A computational survey of mean nearest-neighbour distance, formation energy and density in crystals that contain phosphorus

The table lists the mean nearest-neighbour distance, formation energy and density of 15 crystals that contain phosphorus, calculated at the PET-OMat-S level with UPET. Values of the mean atomic mass follow from the formula of each crystal and are not calculation results.

| crystal | mean nearest-neighbour distance (Å) | mean atomic mass (u) | formation energy (eV/atom) | density (g/cm³) |
|---|---|---|---|---|
| Ta2AsP (P-6m2) | 2.56 | 116.9 | -0.7213 | 11.62 |
| In4Sb2AsP (P1) | 2.68 | 101.1 | -0.1455 | 5.23 |
| Ta3NbP4 (C2) | 2.54 | 95.0 | -0.9379 | 9.86 |
| Ta2NbP3 (P-62c) | 2.44 | 91.3 | -0.3536 | 8.40 |
| In3AsP2 (C222) | 2.60 | 80.2 | -0.2274 | 4.85 |
| Ta4Nb4P3C5 (Cm) | 2.31 | 78.0 | -0.2972 | 9.59 |
| ZrRuP (P-62m) | 2.55 | 74.4 | -1.1247 | 8.05 |
| ScRuP (P-62m) | 2.53 | 59.0 | -1.1820 | 6.52 |
| ZnCdGe2P4 (I-4) | 2.39 | 55.9 | -0.1575 | 4.26 |
| Al2In6PN7 (Cm) | 2.10 | 54.5 | -0.1824 | 5.76 |
| Zn3P2 (Pn-3m) | 2.48 | 51.6 | -0.0171 | 4.58 |
| Ga2InBP4 (P3m1) | 2.26 | 48.6 | -0.1089 | 4.08 |
| Li4Zn4As3P (P-43m) | 2.54 | 45.4 | -0.5321 | 4.38 |
| B3SbAsP (Imm2) | 2.08 | 43.3 | 0.0829 | 4.94 |
| Si3P4 (I-43d) | 2.27 | 29.7 | 0.0111 | 2.63 |

Of all entries, B3SbAsP shows the highest formation energy, 0.0829 eV/atom, whereas the formation energy of ScRuP, -1.1820 eV/atom, is the lowest. The formation energy generally runs counter to the density, being lower in crystals whose density is higher.

A counterexample is given by In4Sb2AsP and Li4Zn4As3P. With a density of 5.23 g/cm³, In4Sb2AsP exceeds Li4Zn4As3P (4.38 g/cm³) in this respect, but its formation energy, -0.1455 eV/atom, is higher than the -0.5321 eV/atom found for Li4Zn4As3P. Likewise, B3SbAsP does not follow the trend when compared with ZnCdGe2P4: its density is higher (4.94 g/cm³ against 4.26 g/cm³), whereas its formation energy, at 0.0829 eV/atom, is higher than the -0.1575 eV/atom of ZnCdGe2P4.